For 16 crystals of three elements, the table shows densities of states at the Fermi level. These are results of r2SCAN calculations run in VASP. The structures had been relaxed beforehand with PBE. The column of mean atomic mass needs no calculation, only the formula.

```
crystal	structure	mean atomic mass (u)	DOS at the Fermi level (states/eV per atom)
ZrTiSi4	Amm2	41.9	0.184
Ti4Al3Ga	Pmmm	42.8	0.788
VWO5	I4mm	45.0	0.269
LaTiO3	I4/mcm	47.0	0.490
TiTaAl6	P4/mmm	48.8	0.243
BiVO4	P-4m2	54.0	0.150
FeCoNi	I4mm	57.8	0.901
Al4Ni3Pt	P4/mmm	59.9	0.402
CuSbS2	C2/m	62.4	0.097
HfTiN2	Pmmn	63.6	0.283
Ni6Sn2B	P-62m	66.7	0.481
SrZrFe4	F-43m	67.0	0.968
BaNi2As2	I4/mmm	80.9	0.721
BaCo2As2	I4/mmm	81.0	0.549
BaZn2As2	I4/mmm	83.6	0.012
Mn6PtIr	P-6m2	89.6	0.825
```

Knowing the density of states at the Fermi level of a crystal in this table says little about its mean atomic mass. The lowest density of states at the Fermi level is that of BaZn2As2, 0.012 states/eV per atom. The highest is that of SrZrFe4, 0.968 states/eV per atom.